**Computed maximum atomic spin moments for a set of crystals of three elements**

Calculated values of the maximum atomic spin moments are presented for 9 crystals of three elements. The calculations were carried out with VASP 6.6.1 at the r2SCAN level. Prior to these calculations, all structures were relaxed using PBE. Values of the mean atomic mass are derived from the formula rather than from the calculations.

| crystal | structure | mean atomic mass (u) | max. spin moment of an atom (μB) |
|---|---|---|---|
| Mn2ZnTe3 | P-3m1 | 93.01 | 4.32 |
| MnCrTe2 | Imm2 | 90.53 | 4.13 |
| EuAgO2 | R-3m | 72.96 | 5.92 |
| Fe5Co4Pt | P4/mmm | 71.00 | 3.17 |
| Cd3CoS4 | Amm2 | 65.55 | 2.50 |
| AlCoCu | half-Heusler | 49.82 | 1.59 |
| HfVO4 | P-4m2 | 48.90 | 1.10 |
| SrTi2Si2 | P-3m1 | 47.90 | 0.85 |
| Li8VO6 | R-3 | 13.50 | 1.01 |

A larger maximum atomic spin moment is, for the most part, accompanied by a higher mean atomic mass. EuAgO2 and Mn2ZnTe3 run counter to this tendency. The maximum atomic spin moment of EuAgO2 (5.92 μB) exceeds that of Mn2ZnTe3 (4.32 μB), whereas the mean atomic mass of EuAgO2 (72.96 u) is lower than that of Mn2ZnTe3 (93.01 u). EuAgO2 shows the largest maximum atomic spin moment of the set (5.92 μB). At the other end lies SrTi2Si2, with 0.85 μB.